Below are the formation energy and volume per atom of 9 crystals of space group Immm that contain ruthenium. None of these numbers are measured. They come from SevenNet-l3i5 calculations done in SevenNet 0.13.0.

```
crystal      formation energy (eV/atom)  volume per atom (Å³)
RuSi3O8                          -2.086                 8.849
RuGe3O8                          -1.398                10.079
Hf3Ru2N5                         -0.912                11.262
Al6NiRh2Ru3                      -0.867                13.335
Ir3RuO8                          -0.846                10.950
NiRu2Si6                         -0.423                14.271
IrRu2                             0.003                14.128
PtRu2                             0.024                14.540
RhRu2                             0.059                14.009
```

The largest volume per atom in the table belongs to PtRu2 (14.540 Å³), and the smallest to RuSi3O8 (8.849 Å³). Crystals with a larger volume per atom tend to have a higher formation energy as well, though this is a tendency rather than a strict rule. The trend does not hold everywhere. NiRu2Si6 has a larger volume per atom than RhRu2 (14.271 Å³ vs. 14.009 Å³), and still its formation energy (-0.423 eV/atom) is lower than that of RhRu2 (0.059 eV/atom). If you take only the 3 crystals that contain oxygen, their mean volume per atom is 9.959 Å³. For the others it is 13.591 Å³.